**Calculated formation energy, density and mean nearest-neighbour distance of crystals that contain magnesium**

The formation energy, density and mean nearest-neighbour distance of 11 crystals that contain magnesium were computed with UPET 0.3.1, using PET-OMat-S, and are shown in the following table.

| crystal | formation energy (eV/atom) | density (g/cm³) | mean nearest-neighbour distance (Å) |
|---|---|---|---|
| MgHf (WC type) | 0.17 | 7.638 | 3.04 |
| MgTi (R-3m) | 0.20 | 3.132 | 2.92 |
| NaMgCuTe2 (P-4m2) | -0.49 | 4.302 | 2.84 |
| Mg3Ge (P6_3/m) | -0.07 | 2.873 | 2.79 |
| Mg5Zn2Se7 (Immm) | -0.99 | 4.657 | 2.72 |
| Mg5CdAs4 (P-42m) | -0.37 | 3.610 | 2.69 |
| MgCu2SiTe4 (I-4) | -0.26 | 5.041 | 2.61 |
| MgSe (P6_3mc) | -1.25 | 3.178 | 2.60 |
| Mg2Cd6Se5S3 (Cm) | -0.79 | 4.549 | 2.58 |
| Mg3Cd3TeS5 (P3m1) | -0.96 | 3.703 | 2.53 |
| MgTi11Si8 (P4/m) | -0.71 | 4.169 | 2.51 |

There is a tendency for the mean nearest-neighbour distance to be larger when the formation energy is higher. The tendency does not hold for MgTi11Si8 and Mg5Zn2Se7. With -0.71 eV/atom against -0.99 eV/atom, MgTi11Si8 has the higher formation energy, but with 2.51 Å against 2.72 Å, its mean nearest-neighbour distance is smaller.

The highest formation energy in the table belongs to MgTi, at 0.20 eV/atom. The lowest belongs to MgSe, at -1.25 eV/atom. The mean formation energy is -1.01 eV/atom for the 3 crystals that contain selenium and -0.31 eV/atom for all others.